The table lists the calculated change in volume per atom, maximum gap near the Fermi level and distance to the site's neighbours of 7 point defects in crystals that contain phosphorus, obtained with r2SCAN in the unnamed code.

```
crystal    crystal structure                                                             defect  change in volume (%)  max. gap near the Fermi level (eV)  mean distance to neighbours (Å)
InP              zinc blende                                         Lu-doped, cell of 32 atoms                 0.870                                 1.2                             2.64
Ga2AsP                    Cm  Sn-doped, +2% biaxial strain in the (010) plane, cell of 32 atoms                 1.175                                 1.1                             2.61
GaIn2AsP2                 Cm                                         Cd-doped, cell of 36 atoms                −0.202                                 0.8                             2.57
AlP              zinc blende                                         Sb-doped, cell of 54 atoms                 1.371                                 1.7                             2.57
Ga7InP8                I-4m2                                         As-doped, cell of 32 atoms                 0.706                                 1.7                             2.45
ZnSiP2                 I-42d                                         Ge-doped, cell of 32 atoms                 0.631                                 1.6                             2.32
KInP2S7                   C2                                         Si-doped, cell of 33 atoms                 0.473                                 2.4                             2.13
```

The crystals with a larger maximum gap near the Fermi level mostly have a smaller distance to the site's neighbours. Against this tendency, Lu-doped InP has a larger maximum gap near the Fermi level than Cd-doped GaIn2AsP2 (1.2 eV and 0.8 eV) and still a larger distance to the site's neighbours (2.64 Å and 2.57 Å). Averaged over the 3 crystals that contain gallium, the maximum gap near the Fermi level is 1.2 eV. The remaining crystals average 1.7 eV. Among these crystals, Si-doped KInP2S7 has the largest maximum gap near the Fermi level, at 2.4 eV, and Cd-doped GaIn2AsP2 the smallest maximum gap near the Fermi level, at 0.8 eV.